Below are the maximum zone-centre phonon frequency without LO shift, density and formation energy for 7 crystals of four elements, calculated with SevenNet-l3i5 as implemented in SevenNet.

<table>
<tr><th>crystal</th><th>structure</th><th>max. phonon at Γ, no LO shift (cm⁻¹)</th><th>density (g/cm³)</th><th>formation energy (eV/atom)</th></tr>
<tr><td>MgSc6HfO12</td><td>C2</td><td>768.4</td><td>3.9</td><td>−3.28</td></tr>
<tr><td>Zr2HfPb3O9</td><td>P4/mmm</td><td>718.4</td><td>8.5</td><td>−2.43</td></tr>
<tr><td>LaTaN2F2</td><td>Cmc2_1</td><td>771.8</td><td>7.1</td><td>−2.22</td></tr>
<tr><td>ZrTiS3O</td><td>Amm2</td><td>571.6</td><td>3.6</td><td>−1.65</td></tr>
<tr><td>Zn2GeSnO6</td><td>R3</td><td>657.8</td><td>6.4</td><td>−1.50</td></tr>
<tr><td>YSbTeSe</td><td>R3m</td><td>163.5</td><td>5.9</td><td>−0.75</td></tr>
<tr><td>Al3Ga2InP6</td><td>Cm</td><td>409.1</td><td>3.3</td><td>−0.50</td></tr>
</table>

Of all the entries, LaTaN2F2 shows the highest maximum zone-centre phonon frequency without LO shift (771.8 cm⁻¹) and YSbTeSe the lowest (163.5 cm⁻¹). As a rough rule in this table, the maximum zone-centre phonon frequency without LO shift is lower for crystals whose formation energy is higher, although not every pair follows it. This does not hold for LaTaN2F2 and MgSc6HfO12: the formation energy of LaTaN2F2 is higher (−2.22 eV/atom compared with −3.28 eV/atom), but its maximum zone-centre phonon frequency without LO shift is higher, 771.8 cm⁻¹ against 768.4 cm⁻¹. The 4 crystals that contain oxygen have a mean maximum zone-centre phonon frequency without LO shift of 679.0 cm⁻¹, against 448.1 cm⁻¹ for the rest.